## Crystals of space group C2/m, calculated formation energy and density of states near the Fermi level

Below are formation energy and density of states near the Fermi level of 8 crystals of space group C2/m. All values were calculated with WC in SIESTA 5.4.2.

| crystal | formation energy (eV/atom) | DOS within 0.2 eV of the Fermi level (states/eV per atom) |
|---|---|---|
| In2Au3Bi | 0.000 | 0.375 |
| TiMo | 0.068 | 1.175 |
| ZnCuS2 | -0.338 | 0.340 |
| BiAs6 | 0.108 | 0.470 |
| BiP6 | 0.145 | 0.405 |
| Ag3Mo5 | 0.509 | 0.861 |
| BiSb6 | 0.034 | 0.516 |
| Al3Ag | -0.031 | 0.365 |

Formation energy ranges from -0.338 eV/atom for ZnCuS2 to 0.509 eV/atom for Ag3Mo5. A higher density of states near the Fermi level is mostly found in crystals whose formation energy is higher.

BiP6 does not fit this trend. Its formation energy is higher than that of TiMo (0.145 eV/atom against 0.068 eV/atom), yet its density of states near the Fermi level is lower (0.405 states/eV per atom against 1.175 states/eV per atom). BiP6 0.145 eV/atom, BiAs6 0.108 eV/atom, BiSb6 0.034 eV/atom: only one element changes, down the group, and the formation energy drops with each step.